## Calculated volume per atom, density of states near the Fermi level, density and degree of spin polarisation near the Fermi level for crystals of two elements

Below you'll find the volume per atom, density of states near the Fermi level, density and degree of spin polarisation near the Fermi level of 8 crystals of two elements. Everything was calculated in GPAW at the PBEsol level.

```
crystal,structure,volume per atom (Å³),DOS within 0.2 eV of the Fermi level (states/eV per atom),density (g/cm³),degree of spin polarisation (%)
ScV,CsCl type,18.725,1.201,4.3,12.41
AlFe,P2_13,12.444,0.993,5.5,35.69
AlFe,CsCl type,11.641,1.082,5.9,73.36
Co3Si2,P-6m2,11.606,0.903,6.7,28.55
Fe4Ni,C2/m,11.113,1.121,8.4,16.89
MnCo,Cmmm,10.832,1.564,8.7,6.81
MnMo,R-3m,13.180,1.389,9.5,0.20
CoOs,CsCl type,12.214,1.635,16.9,63.75
```

The range of density runs from 4.3 g/cm³ for ScV up to 16.9 g/cm³ for CoOs. In most cases, a crystal with a higher density also has a higher density of states near the Fermi level. It doesn't hold for Co3Si2 compared with ScV. Its density is higher (6.7 g/cm³ against 4.3 g/cm³), yet its density of states near the Fermi level, at 0.903 states/eV per atom, is lower than that of ScV, at 1.201 states/eV per atom. If you split off the 3 crystals that contain cobalt, their average density is 10.8 g/cm³, compared with 6.7 g/cm³ for the others.